The mean nearest-neighbour distance and minimum direct gap of 11 crystals of space group R3m that contain sulfur were calculated with VASP at the r2SCAN+D3(BJ) level and are collected in the table. The mean atomic mass follows from the formula alone and needs no calculation.

```
crystal  mean nearest-neighbour distance (Å)  mean atomic mass (u)  minimum direct gap (eV)
CSO                                     1.30                    20                    5.214
GaS                                     2.33                    51                    2.237
MoS2                                    2.40                    53                    1.812
MoSeS                                   2.45                    69                    1.695
Ga2TeS                                  2.46                    75                    0.983
TiSeS                                   2.48                    53                    0.965
InS                                     2.52                    73                    1.264
AgBiS2                                  2.58                    95                    1.830
HfSeS                                   2.60                    97                    1.282
ZrSeS                                   2.62                    67                    1.177
SnSeS                                   2.67                    77                    0.601
```

The minimum direct gap ranges from 0.601 eV for SnSeS to 5.214 eV for CSO. In most cases a crystal with a larger mean nearest-neighbour distance has a smaller minimum direct gap. One exception is AgBiS2, whose mean nearest-neighbour distance of 2.58 Å is larger than the 2.46 Å of Ga2TeS, whilst its minimum direct gap, 1.830 eV, is larger than 0.983 eV. A second case of this kind involves HfSeS and TiSeS: with a mean nearest-neighbour distance of 2.60 Å against 2.48 Å, HfSeS has the larger mean nearest-neighbour distance of the two, but a minimum direct gap of 1.282 eV, which is larger than the 0.965 eV found for TiSeS. The minimum direct gap increases step by step along TiSeS 0.965 eV, ZrSeS 1.177 eV, HfSeS 1.282 eV, in which only one element changes down its group. The 5 crystals that contain selenium have a mean minimum direct gap of 1.144 eV, against 2.223 eV for the rest.